The net spin moment per atom and density of states near the Fermi level of 9 crystals that contain iron were computed at the TPSS level with VASP 6.6.1. The table below gives the results. All structures were taken from prior relaxations with PBE. The mean atomic mass in the table was not a calculated result but followed from the formula.

```
crystal,net moment per atom (μB),DOS within 0.2 eV of the Fermi level (states/eV per atom),mean atomic mass (u)
Sc2AlFeO6 (Fm-3m),0.100,0.343,27
SrCaFe2O6 (P4/mmm),0.687,0.216,34
Cr3In2Fe3 (P-6m2),0.776,0.706,69
FeNiGe (P6_3/mmc),0.820,0.972,62
Fe4S3O3 (R32),1.054,0.745,37
FeCo2Pd2 (I4/mmm),1.399,0.775,77
FeNi (CsCl type),1.763,1.442,57
ZnFe6Sn (P2/m),1.876,0.675,65
Mn2CdFe4Pb (R-3m),1.893,1.138,82
```

A higher density of states near the Fermi level tended to go with a larger net spin moment per atom. FeNiGe (density of states near the Fermi level 0.972 states/eV per atom, net spin moment per atom 0.820 μB) and ZnFe6Sn (density of states near the Fermi level 0.675 states/eV per atom, net spin moment per atom 1.876 μB) did not fit: the crystal with the higher density of states near the Fermi level had the smaller net spin moment per atom.